### Calculated ionisation energy, minimum direct gap and electron affinity of films with (10-10) faces

The following table summarises the ionisation energy, minimum direct gap and electron affinity of 6 films with (10-10) faces, each calculated with r2SCAN+D4 as implemented in VASP 6.6.1. Before these calculations, the structures were relaxed with a different method, PBEsol.

| crystal | crystal structure | film | ionisation energy (eV) | minimum direct gap (eV) | electron affinity (eV) |
|---|---|---|---|---|---|
| GaN(10-10) | wurtzite | 5.5 Å | 5.938 | 2.3 | 3.679 |
| CdTe(10-10) | wurtzite | 15.9 Å | 5.479 | 1.6 | 3.834 |
| HgTe(10-10) | wurtzite | 8.0 Å | 5.038 | 0.9 | 4.112 |
| Mg2ZnO3(10-10) | P-3m1 | 10.4 Å | 4.025 | 0.4 | 3.672 |
| Sr2MgH6(10-10) | P-3m1 | 18.7 Å | 3.024 | 2.2 | 0.778 |
| C(10-10) | P6_3/mmc | 10.8 Å, H-capped | 2.970 | 2.5 | 0.503 |

Looking down the table, one sees that the electron affinity mostly follows the ionisation energy: crystals with a higher ionisation energy usually have a larger electron affinity. The trend does not hold for GaN(10-10) and HgTe(10-10). Although GaN(10-10) has the higher ionisation energy of the two (5.938 eV against 5.038 eV), its electron affinity is smaller than that of HgTe(10-10) (3.679 eV against 4.112 eV).